Calculations with SevenNet-l3i5 in SevenNet gave the elastic constant C12, density, Poisson's ratio and transverse speed of sound of 10 crystals that contain tin. The table below shows the results.

| crystal | C12 (GPa) | density (g/cm³) | Poisson's ratio | transverse speed of sound (km/s) |
|---|---|---|---|---|
| InAg9SnSb (P4mm) | 69 | 9.4 | 0.434 | 1.061 |
| CuAuSnBi (P3m1) | 67 | 10.7 | 0.401 | 1.224 |
| NiCu2AuSn4 (P3m1) | 77 | 9.0 | 0.389 | 1.482 |
| Ta6InSn (Pm-3) | 122 | 14.4 | 0.392 | 1.678 |
| Ni2AgSn2 (P3m1) | 91 | 8.8 | 0.371 | 1.776 |
| Si7Sn9 (P3m1) | 38 | 4.6 | 0.340 | 1.994 |
| GeSnSe2 (P4/mmm) | 57 | 5.7 | 0.274 | 2.237 |
| CdSnP2 (P-4m2) | 23 | 4.6 | 0.295 | 2.327 |
| Si3Ge5Sn2 (I-4m2) | 45 | 4.6 | 0.324 | 2.391 |
| BaSn2PbO6 (P4/mmm) | 85 | 7.8 | 0.251 | 3.272 |

The table shows a tendency. The higher the density, the higher the elastic constant C12, in most cases. CuAuSnBi and Ni2AgSn2 are an exception. CuAuSnBi has the higher density (10.7 g/cm³ against 8.8 g/cm³). Yet its elastic constant C12 is lower, at 67 GPa against 91 GPa.